For 7 crystals of space group I4_1/amd that contain silicon, mean nearest-neighbour distance, band gap and density were calculated with r2SCAN using GPAW. The results are given below.

| crystal | mean nearest-neighbour distance (Å) | band gap (eV) | density (g/cm³) |
|---|---|---|---|
| CaSi2 | 2.562 | 0.0 | 2.6 |
| Si | 2.484 | 0.0 | 3.0 |
| SrSi2 | 2.615 | 0.0 | 3.5 |
| SiGe2 | 2.410 | 0.7 | 4.4 |
| HfSiS4 | 2.207 | 2.0 | 4.4 |
| HfSiSe4 | 2.351 | 1.1 | 5.9 |
| HfSiO4 | 1.712 | 5.9 | 6.9 |

A larger band gap is mostly accompanied by a smaller mean nearest-neighbour distance. Of the crystals in the table, 3 contain hafnium. Their mean band gap is 3.0 eV, compared with 0.2 eV for the others.